**Worked example: defect formation energy, maximum shift of a host atom, maximum gap near the Fermi level and outward shift of the neighbours of point defects in crystals that contain nitrogen**

Here 7 point defects in crystals that contain nitrogen are set out with their defect formation energy, maximum shift of a host atom, maximum gap near the Fermi level and outward shift of the neighbours. None of these figures is measured: each was computed with LDA in CP2K.

```
crystal       crystal structure                                                                    defect  defect formation energy (eV)  max. shift of a host atom (Å)  max. gap near the Fermi level (eV)  mean outward shift of neighbours (Å)
Ti2BrN2Cl                   R3m                                Ti vacancy (site 2 of 2), cell of 23 atoms                          10.8                           0.18                                 0.9                                 0.140
Sn3N4                      P31c                                 N vacancy (site 2 of 4), cell of 27 atoms                           2.0                           0.10                                 1.0                                −0.092
InAlN2                   Pmn2_1                                       Al-on-In antisite, cell of 32 atoms                          −3.1                           0.24                                 1.4                                −0.207
Ge2SiN4                  spinel                                       Si-on-Ge antisite, cell of 28 atoms                          −2.5                           0.07                                 1.7                                −0.060
Si3Ge3N8                   R-3m                         Ge-on-Si antisite (4-fold site), cell of 28 atoms                           1.9                           0.07                                 1.9                                 0.059
ZrSi2Ge2SnN8                 Pm                         Si-on-Ge antisite (site 2 of 2), cell of 28 atoms                          −2.2                           0.10                                 2.3                                −0.072
BN                        I-4m2  B-on-N antisite, −2% biaxial strain in the (001) plane, cell of 32 atoms                          12.1                           0.13                                 2.5                                 0.093
```

As a general tendency, where the defect formation energy is higher, the outward shift of the neighbours is larger too. This does not hold for every pair. Although the defect formation energy of the N vacancy in Sn3N4 (2.0 eV) is higher than that of the Si-on-Ge antisite in Ge2SiN4 (−2.5 eV), the outward shift of the neighbours of the N vacancy in Sn3N4 is smaller: −0.092 Å against −0.060 Å. The largest outward shift of the neighbours in the table belongs to the Ti vacancy in Ti2BrN2Cl, at 0.140 Å, and the smallest to the Al-on-In antisite in InAlN2, at −0.207 Å. The defects are neutral, and their energies are for atoms exchanged with the pure elements.